This table collects calculated density of states near the Fermi level and volume per atom for 10 crystals that contain tungsten. The method throughout is WC, and the program is Quantum ESPRESSO. Unlike the other columns, the mean atomic mass was not calculated but simply taken from the formula.

```
crystal   structure  DOS within 0.2 eV of the Fermi level (states/eV per atom)  mean atomic mass (u)  volume per atom (Å³)
TaWSiC         P3m1                                                       0.60                101.22                 13.07
ZrWSi          P3m1                                                       0.55                101.05                 17.86
WC        rock salt                                                       0.52                 97.93                 10.34
WC         wurtzite                                                       0.24                 97.93                 12.45
VWN          P4/nmm                                                       0.44                 82.93                 10.96
WMoSiC         P3m1                                                       0.35                 79.97                 12.46
VW2N3           R32                                                       0.52                 76.77                  9.60
WMoC2         P-6m2                                                       0.17                 75.95                 10.30
WMoSi3Ge       Amm2                                                       0.10                 72.78                 13.79
WO2        P4_2/mnm                                                       0.30                 71.95                 11.07
```

The density of states near the Fermi level and the mean atomic mass tend to go together here. Where the density of states near the Fermi level is higher, the mean atomic mass is mostly higher as well. VW2N3 and WC (wurtzite) show an exception. The density of states near the Fermi level is higher for VW2N3 (0.52 states/eV per atom, against 0.24 states/eV per atom for WC (wurtzite)), yet the mean atomic mass of VW2N3 is lower: 76.77 u against 97.93 u.